### Films that contain zinc: mean nearest-neighbour distance and surface energy

This table collects calculated mean nearest-neighbour distance and surface energy for 12 films that contain zinc, obtained with MACE-MPA-0+D3(BJ) in MACE.

```json
[
  {"crystal": "ZnTe(10-10)", "crystal structure": "wurtzite", "film": "7.4 Å", "mean nearest-neighbour distance (Å)": 2.6001, "surface energy (J/m²)": 0.37},
  {"crystal": "ZnSe(110)", "crystal structure": "zinc blende", "film": "10.1 Å", "mean nearest-neighbour distance (Å)": 2.4233, "surface energy (J/m²)": 0.56},
  {"crystal": "ZnHgS2(11-20)", "crystal structure": "R3m", "film": "5.9 Å", "mean nearest-neighbour distance (Å)": 2.3614, "surface energy (J/m²)": 0.48},
  {"crystal": "MgZnSeS(11-20)", "crystal structure": "P3m1", "film": "4.0 Å", "mean nearest-neighbour distance (Å)": 2.3383, "surface energy (J/m²)": 0.49},
  {"crystal": "Mg3Zn2O5(110)", "crystal structure": "I4/mmm", "film": "8.5 Å", "mean nearest-neighbour distance (Å)": 2.1098, "surface energy (J/m²)": 1.14},
  {"crystal": "Mg4ZnO5(100)", "crystal structure": "C2/m", "film": "17.2 Å", "mean nearest-neighbour distance (Å)": 2.0370, "surface energy (J/m²)": 3.16},
  {"crystal": "MgZnCdO3(11-20)", "crystal structure": "P3m1", "film": "10.1 Å", "mean nearest-neighbour distance (Å)": 1.9834, "surface energy (J/m²)": 1.14},
  {"crystal": "Mg2ZnCdO4(11-20)", "crystal structure": "P3m1", "film": "8.3 Å", "mean nearest-neighbour distance (Å)": 1.9747, "surface energy (J/m²)": 1.26},
  {"crystal": "MgZn5O6(10-10)", "crystal structure": "P31m", "film": "9.7 Å", "mean nearest-neighbour distance (Å)": 1.9484, "surface energy (J/m²)": 1.25},
  {"crystal": "MgZnO2(10-10)", "crystal structure": "R-3m", "film": "5.2 Å", "mean nearest-neighbour distance (Å)": 1.9459, "surface energy (J/m²)": 2.01},
  {"crystal": "ZnSiN2(11-20)", "crystal structure": "P3m1", "film": "9.2 Å", "mean nearest-neighbour distance (Å)": 1.7693, "surface energy (J/m²)": 1.39},
  {"crystal": "ZnSiO3(100)", "crystal structure": "C2/m", "film": "5.0 Å", "mean nearest-neighbour distance (Å)": 1.7641, "surface energy (J/m²)": 1.64}
]
```

Crystals with a higher surface energy mostly have a smaller mean nearest-neighbour distance. An exception is Mg4ZnO5(100), whose surface energy of 3.16 J/m² is higher than that of MgZn5O6(10-10) (1.25 J/m²), while its mean nearest-neighbour distance, 2.0370 Å, is larger than that of MgZn5O6(10-10), 1.9484 Å. The mean nearest-neighbour distance ranges from 1.7641 Å for ZnSiO3(100) to 2.6001 Å for ZnTe(10-10).